### Table: elastic constant C33 and elastic constant C44 for crystals of space group P4/mmm

The table lists elastic constant C33 and elastic constant C44 for 10 crystals of space group P4/mmm, calculated with SevenNet-l3i5 in SevenNet.

| crystal | C33 (GPa) | C44 (GPa) |
|---|---|---|
| AlNi5As | 214 | 80.03 |
| FeCoNi6 | 260 | 128.55 |
| BaRu2SnO6 | 201 | 52.67 |
| Mg3ZnSe4 | 106 | 36.14 |
| Ca6SiGeO2 | 120 | 37.89 |
| Ba2HfReO6 | 293 | 64.73 |
| Hf2CN | 534 | 136.30 |
| CrAl5CuW | 250 | 58.14 |
| Ba2NbInO6 | 195 | 66.29 |
| Ba2TiTaO6 | 239 | 85.71 |

A higher elastic constant C33 mostly goes with a higher elastic constant C44. Compare Ba2HfReO6 with Ba2TiTaO6: the elastic constant C33 of Ba2HfReO6 is higher at 293 GPa (against 239 GPa), but its elastic constant C44 of 64.73 GPa is lower than the 85.71 GPa of Ba2TiTaO6. These calculations do not show whether all of these crystals can be made. Some exist only on paper.